Here we have 13 crystals of four elements, and for each of them the formation energy, volume per atom and effective electron mass as calculated with PBEsol. The calculations were run in VASP.

| crystal | structure | formation energy (eV/atom) | volume per atom (Å³) | electron mass (mₑ) |
|---|---|---|---|---|
| BeCd5SeS5 | Cm | -0.631 | 23.27 | 0.143 |
| Cd6Te2SeS3 | Pmm2 | -0.502 | 28.28 | 0.063 |
| LuYGe2O7 | C2 | -2.692 | 13.74 | 0.419 |
| AlGa2InAs4 | Pm | -0.286 | 24.03 | 0.036 |
| Ta3SbN4O4 | Cm | -1.586 | 13.56 | 1.578 |
| Zn5Te2Se2S | R3m | -0.544 | 23.91 | 0.088 |
| Ga5InAs5P | Cm | -0.293 | 23.11 | 0.026 |
| Y3Sc2B3N8 | Pm | -1.050 | 13.22 | 0.438 |
| Ba3TaNbO8 | R3m | -2.990 | 17.26 | 0.426 |
| YInH6O6 | P-6 | -1.622 | 8.37 | 0.371 |
| BaSr2Sn3O9 | P4/mmm | -2.318 | 13.62 | 0.186 |
| AlGaTeS2 | P4_3 | -0.710 | 25.04 | 0.445 |
| Zn2Cd4Te5Se | Pmm2 | -0.403 | 31.03 | 0.060 |

If we compare the formation energy with the effective electron mass, the one generally rises as the other falls, though not in every case. One exception is AlGaTeS2 compared with BaSr2Sn3O9. Although the formation energy of AlGaTeS2 is higher, at -0.710 eV/atom against -2.318 eV/atom, its effective electron mass of 0.445 mₑ is larger than the 0.186 mₑ of BaSr2Sn3O9. A second exception concerns Ta3SbN4O4 and LuYGe2O7. Ta3SbN4O4 has the higher formation energy, -1.586 eV/atom against -2.692 eV/atom, yet its effective electron mass is larger than that of LuYGe2O7, 1.578 mₑ against 0.419 mₑ. Of all the crystals listed, AlGa2InAs4 has the highest formation energy (-0.286 eV/atom) and Ba3TaNbO8 the lowest (-2.990 eV/atom). Averaged over the 5 crystals that contain oxygen, the formation energy comes to -2.242 eV/atom. For the remaining crystals the mean is -0.552 eV/atom.